For 19 crystals that contain phosphorus, the volume per atom and minimum direct gap were calculated with r2SCAN, using the unnamed code, and the results are collected in the table. No calculation enters the mean atomic mass, which follows from the composition given by each formula.

```
crystal           mean atomic mass (u)  volume per atom (Å³)  minimum direct gap (eV)
Ca4P2O (I4/mmm)                     34                21.618                    1.855
RbPH2O4 (Fdd2)                      23                13.299                    6.031
Cu3PSe2S2 (C2)                      55                18.715                    0.792
Al2In2P3N (Pmm2)                    49                19.960                    0.568
Mg3Si2GeP6 (C2)                     32                21.154                    0.863
TaNbP2O10 (Pm)                      35                12.322                    2.439
Al2InAsP2 (P3m1)                    51                22.982                    2.192
SrCdPF (P4/nmm)                     63                20.234                    1.710
Al5As2P3 (Imm2)                     38                21.447                    1.674
CaPCN (R3m)                         24                19.952                    2.155
In3As2P (Imm2)                      88                27.544                    0.368
GaInAsP (R3m)                       73                24.259                    0.745
B6Sb5P (P31m)                       59                16.813                    1.289
NaScZn4P4 (P2/m)                    45                17.733                    0.453
Al4SbP3 (Cm)                        40                22.514                    1.074
Sr3BiP (P-6m2)                     101                43.121                    0.494
AlGaP2O8 (C2)                       24                14.265                    5.745
CsP4F13 (I-4)                       28                17.321                    5.133
Cd2Ge2AsP3 (C2)                     67                23.122                    0.947
```

Crystals with a larger minimum direct gap tend to have a lower mean atomic mass. Compare Al2InAsP2 with Mg3Si2GeP6: although Al2InAsP2 has the larger minimum direct gap, 2.192 eV as opposed to 0.863 eV, its mean atomic mass (51 u) is higher than that of Mg3Si2GeP6 (32 u). A mean minimum direct gap of 4.018 eV is found for the 4 crystals that contain oxygen, compared with 1.364 eV for all others. Of all crystals in the table, RbPH2O4 has the largest minimum direct gap, at 6.031 eV, and In3As2P the smallest, at 0.368 eV.